The table reports lattice parameter a, formation energy and density for 6 crystals of space group P-3m1 that contain ruthenium. These values were not measured but calculated, with PBEsol in SIESTA. The mean atomic mass is not a result of the calculations but follows directly from the chemical formula.

| crystal | a (Å) | mean atomic mass (u) | formation energy (eV/atom) | density (g/cm³) |
|---|---|---|---|---|
| AlCu2Ru | 2.65 | 64 | 0.117 | 8.27 |
| RuMoN2 | 2.86 | 56 | −0.270 | 9.59 |
| Zr3HfRu2N6 | 3.11 | 62 | −1.127 | 8.86 |
| RuMo2Si6 | 3.65 | 51 | −0.134 | 5.58 |
| Co2RuSi6 | 3.78 | 43 | −0.463 | 5.35 |
| Ni2RuSi6 | 3.85 | 43 | −0.407 | 5.20 |

Across the table, a larger lattice parameter a mostly coincides with a lower mean atomic mass. Counter to the trend, Zr3HfRu2N6 shows a mean atomic mass of 62 u, which is higher than the 56 u found for RuMoN2, even though Zr3HfRu2N6 has the larger lattice parameter a (3.11 Å against 2.86 Å).

Values of the lattice parameter a range from 2.65 Å for AlCu2Ru to 3.85 Å for Ni2RuSi6. When the table is divided into the 3 crystals that contain silicon and the others, mean lattice parameters a of 3.76 Å and 2.87 Å are found, respectively.